This table covers 11 point defects in crystals that contain rubidium. Its columns show the defect formation energy, outward shift of the neighbours, gap between filled and empty levels and maximum shift of a host atom. Each value is the result of a calculation with r2SCAN, done in VASP 6.6.1.

| crystal | crystal structure | defect | defect formation energy (eV) | mean outward shift of neighbours (Å) | gap between filled and empty levels (eV) | max. shift of a host atom (Å) |
|---|---|---|---|---|---|---|
| CsRbPdCl6 | F-43m | Cl vacancy, cell of 35 atoms | 1.14 | 0.039 | 0.825 | 0.17 |
| RbZn4As3 | P4/mmm | As-on-Zn antisite, cell of 32 atoms | 2.19 | 0.064 | 0.000 | 0.19 |
| RbH | rock salt | H vacancy, cell of 31 atoms | 0.99 | 0.102 | 0.818 | 0.10 |
| Rb3TaO8 | I-42m | Rb vacancy (8-fold site), cell of 23 atoms | 4.40 | 0.048 | 0.000 | 0.18 |
| RbNaF2 | R-3m | F vacancy, cell of 27 atoms | 6.67 | 0.100 | 0.430 | 0.13 |
| RbNiCl3 | P6_3/mmc | Ni vacancy, cell of 29 atoms | 3.85 | 0.167 | 0.000 | 0.23 |
| CsRbTeSe4 | Cm | Te-on-Se antisite (site 2 of 2), cell of 28 atoms | 0.20 | 0.092 | 1.225 | 0.13 |
| RbLuO2 | R-3m | Lu vacancy, cell of 27 atoms | 13.14 | 0.336 | 0.000 | 0.34 |
| Rb4Ni3Pd3S8 | C2 | Ni-on-Pd antisite (site 3 of 3), cell of 36 atoms | -0.06 | -0.133 | 1.150 | 0.14 |
| Rb2Li2SeS | P2_1/m | Se vacancy, cell of 23 atoms | 5.08 | 0.040 | 1.115 | 0.08 |
| CsRbKCrF6 | F-43m | Cs-on-Rb antisite, cell of 40 atoms | -0.15 | 0.041 | 3.590 | 0.04 |

On average, the gap between filled and empty levels is 1.880 eV for the 3 crystals that contain caesium, and 0.439 eV for the others. The gap between filled and empty levels and the maximum shift of a host atom tend to move in opposite directions. Where the gap between filled and empty levels is larger, the maximum shift of a host atom is usually smaller. Not every crystal fits. The Ni-on-Pd antisite in Rb4Ni3Pd3S8 has a larger gap between filled and empty levels than the H vacancy in RbH, 1.150 eV against 0.818 eV. Yet its maximum shift of a host atom is larger, 0.14 Å against 0.10 Å. The defects are neutral. Their energies are for atoms exchanged with the pure elements.